We calculated the shear modulus, Fermi velocity and band gap of 10 crystals that contain lithium with PBE in GPAW 26.7.0. The results are collected in the table.

```json
[
  {"crystal": "Li2LaCd", "structure": "Heusler", "shear modulus (GPa)": 8.9, "mean Fermi velocity (×10⁵ m/s)": 2.616, "band gap (eV)": 0.0},
  {"crystal": "Li3Zn", "structure": "Fm-3m", "shear modulus (GPa)": 8.9, "mean Fermi velocity (×10⁵ m/s)": 7.390, "band gap (eV)": 0.0},
  {"crystal": "Li3In", "structure": "Fm-3m", "shear modulus (GPa)": 14.7, "mean Fermi velocity (×10⁵ m/s)": 8.387, "band gap (eV)": 0.0},
  {"crystal": "Li3Ga", "structure": "Fm-3m", "shear modulus (GPa)": 16.4, "mean Fermi velocity (×10⁵ m/s)": 8.162, "band gap (eV)": 0.0},
  {"crystal": "Li2AlIn", "structure": "Heusler", "shear modulus (GPa)": 20.3, "mean Fermi velocity (×10⁵ m/s)": 11.377, "band gap (eV)": 0.0},
  {"crystal": "LiPd2Sn", "structure": "Heusler", "shear modulus (GPa)": 23.6, "mean Fermi velocity (×10⁵ m/s)": 8.521, "band gap (eV)": 0.0},
  {"crystal": "LiPd2Sb", "structure": "Heusler", "shear modulus (GPa)": 29.1, "mean Fermi velocity (×10⁵ m/s)": 7.746, "band gap (eV)": 0.0},
  {"crystal": "LiMg2Pt", "structure": "Heusler", "shear modulus (GPa)": 34.2, "mean Fermi velocity (×10⁵ m/s)": 8.223, "band gap (eV)": 0.0},
  {"crystal": "LiGa2Ru", "structure": "Heusler", "shear modulus (GPa)": 44.2, "mean Fermi velocity (×10⁵ m/s)": 6.914, "band gap (eV)": 0.0},
  {"crystal": "LiTaRu2", "structure": "Heusler", "shear modulus (GPa)": 68.0, "mean Fermi velocity (×10⁵ m/s)": 3.899, "band gap (eV)": 0.0}
]
```

Within this set, knowing the shear modulus of a crystal says little about its Fermi velocity.